### Computed density, elastic constant C11 and bulk modulus for a set of crystals that contain zinc

For 14 crystals that contain zinc, the density, elastic constant C11 and bulk modulus were computed with Stillinger-Weber using LAMMPS, and the results are collected in the following table.

\begin{tabular}{lrrr}
\hline
crystal & density (g/cm³) & C11 (GPa) & bulk modulus (GPa) \\
\hline
Zn2HgTe3 (P6\_3mc) & 6.6 & 79 & 49 \\
ZnCdSe2 (I-42d) & 5.5 & 92 & 60 \\
ZnHgSe2 (R3m) & 7.0 & 101 & 59 \\
ZnS (zinc blende) & 4.1 & 104 & 79 \\
Zn2Cd2TeSe3 (R3m) & 5.7 & 105 & 60 \\
ZnCdSe2 (P-4m2) & 5.6 & 110 & 59 \\
Zn3CdSe4 (P3m1) & 5.4 & 113 & 63 \\
Zn4HgSeS4 (R3m) & 5.2 & 121 & 82 \\
Zn5HgTeSe5 (P3m1) & 5.9 & 124 & 70 \\
Zn2HgS3 (P6\_3mc) & 5.5 & 128 & 86 \\
Zn5Cd2SeS6 (R3m) & 4.5 & 133 & 82 \\
Zn2CdS3 (I-4m2) & 4.4 & 134 & 75 \\
Zn6TeSe2S3 (P3m1) & 4.8 & 158 & 94 \\
Zn6Te3SeS2 (P31m) & 5.1 & 159 & 89 \\
\hline
\end{tabular}

The lowest elastic constant C11 was calculated for Zn2HgTe3, 79 GPa, whereas Zn6Te3SeS2 reaches the highest elastic constant C11 in the set, 159 GPa. In general, the elastic constant C11 is higher where the bulk modulus is higher. Compare ZnS and Zn3CdSe4: the bulk modulus is higher for ZnS (79 GPa against 63 GPa), whereas the elastic constant C11 of ZnS is lower (104 GPa against 113 GPa). This does not follow the tendency. Averaged over the 7 crystals that contain sulfur, the elastic constant C11 is 134 GPa. For the remaining crystals the mean is 103 GPa.